### Minimum optical phonon frequency and volume per atom calculated for crystals of space group Pnma

The table below gives the minimum optical phonon frequency and volume per atom for 10 crystals of space group Pnma. All values were obtained from PBEsol calculations carried out in the unnamed code.

```
crystal  min. optical phonon at Γ (cm⁻¹)  volume per atom (Å³)
PbBr2                              15.95                 29.80
ThSe2                              41.86                 24.68
Li2HIO                             25.73                 18.72
PtGe                               48.41                 16.18
PbH2                             -335.65                 15.69
LaLuO3                             71.48                 14.37
PtWSi                              69.43                 14.30
RuSi                              133.46                 13.28
LaScO3                             90.21                 13.06
CoSi                              143.41                 11.27
```

For the majority of entries, a crystal whose volume per atom is larger than that of another has a lower minimum optical phonon frequency. This trend is not without exceptions. ThSe2 has a larger volume per atom than PbH2 (24.68 Å³ against 15.69 Å³), yet its minimum optical phonon frequency is higher (41.86 cm⁻¹ against -335.65 cm⁻¹). Of all entries, the volume per atom is largest for PbBr2, at 29.80 Å³, and smallest for CoSi, at 11.27 Å³.

Negative values in the phonon table should be read as imaginary frequencies. Their presence shows that the structure, as given, is not dynamically stable.